The following table contains calculated defect formation energy and maximum shift of a host atom for 7 copper interstitials in crystals that contain sulfur. All calculations used PBE+D3(BJ) and were run in the unnamed code.

| crystal | crystal structure | defect | defect formation energy (eV) | max. shift of a host atom (Å) |
|---|---|---|---|---|
| NbSeS | P3m1 | Cu interstitial, cell of 37 atoms | -0.5 | 0.286 |
| GeSn2Se5S | Cm | Cu interstitial, cell of 37 atoms | -0.1 | 0.270 |
| VWS4 | P-6m2 | Cu interstitial, cell of 25 atoms | 0.0 | 0.212 |
| TaMoSe2S2 | P-6m2 | Cu interstitial, cell of 25 atoms | 0.1 | 0.239 |
| TaWSe3S | P3m1 | Cu interstitial, cell of 25 atoms | 0.6 | 0.119 |
| In4TeSeS2 | P3m1 | Cu interstitial, −1.5% biaxial strain in the (0001) plane, cell of 33 atoms | 1.3 | 0.306 |
| W2SeS3 | P3m1 | Cu interstitial, +1% biaxial strain in the (0001) plane, cell of 25 atoms | 2.0 | 0.229 |

Across the table, the maximum shift of a host atom is largest for the Cu interstitial in In4TeSeS2 (0.306 Å) and smallest for the Cu interstitial in TaWSe3S (0.119 Å). The defect formation energy and the maximum shift of a host atom do not appear to be correlated in any obvious way for these crystals. Averaged over the 3 crystals that contain tungsten, the maximum shift of a host atom is 0.187 Å. For the other crystals the average is 0.275 Å. All defects are neutral, and their energies refer to atoms exchanged with the pure elements.